Below are maximum gap near the Fermi level and maximum atomic spin moment of 7 point defects in crystals that contain tellurium, all computed with WC in SIESTA. Before these calculations, each structure was relaxed with PBEsol.

```
crystal     crystal structure                                                     defect  max. gap near the Fermi level (eV)  max. spin moment of an atom (μB)
MnBi2Te4                    –  Bi-on-Te antisite (next to 3 Mn), sheet, cell of 28 atoms                                0.45                               4.5
K9Te3H2F                P-3m1                                 Sb-doped, cell of 30 atoms                                2.40                               0.7
MgZn2Te3                 Imm2                                 Bi-doped, cell of 30 atoms                                0.89                               0.6
MgTe                 wurtzite                                 Sb-doped, cell of 36 atoms                                2.14                               0.5
GaTe                        –                 Ga-on-Te antisite, sheet, cell of 36 atoms                                0.87                               0.2
Cd4TeSeS2                 R3m        Cd vacancy (next to 1 S and 3 Se), cell of 31 atoms                                0.61                               0.0
Mg2ZnCdTe4               P3m1                               Zn vacancy, cell of 31 atoms                                1.49                               0.0
```

No clear link between maximum gap near the Fermi level and maximum atomic spin moment appears here.